Data on films that contain zinc: surface energy and mean nearest-neighbour distance

Each of the 11 films that contain zinc below appears with its surface energy and mean nearest-neighbour distance, computed with Stillinger-Weber in LAMMPS.

```
crystal	crystal structure	film	surface energy (J/m²)	mean nearest-neighbour distance (Å)
ZnHg2Te3(010)	Imm2	13.8 Å	0.437	2.6973
ZnCdHg4Se6(010)	Cm	6.4 Å	0.542	2.5583
ZnCd2Hg3Te3S3(010)	Cm	6.5 Å	0.595	2.5316
Zn6Te5Se(100)	C2	6.4 Å	0.733	2.5698
Zn3Cd2TeSe4(100)	Imm2	8.5 Å	0.784	2.5190
Zn3Te2S(010)	Cm	6.3 Å	0.840	2.4723
Zn5Te2SeS2(010)	Imm2	8.2 Å	0.872	2.4583
ZnSe(110)	zinc blende	10.0 Å	0.950	2.4546
CdZnS2(11-20)	R3m	11.8 Å	1.007	2.3865
Zn5SeS4(100)	Imm2	7.7 Å	1.125	2.3582
ZnS(110)	zinc blende	15.4 Å	1.192	2.3392
```

In general, a higher surface energy goes with a smaller mean nearest-neighbour distance in this table, though not in every case. Compared with ZnCdHg4Se6(010), Zn6Te5Se(100) has the higher surface energy (0.733 J/m² against 0.542 J/m²), but its mean nearest-neighbour distance, 2.5698 Å, is larger than the 2.5583 Å of ZnCdHg4Se6(010). For mean nearest-neighbour distance, the extremes are ZnHg2Te3(010) with 2.6973 Å and ZnS(110) with 2.3392 Å.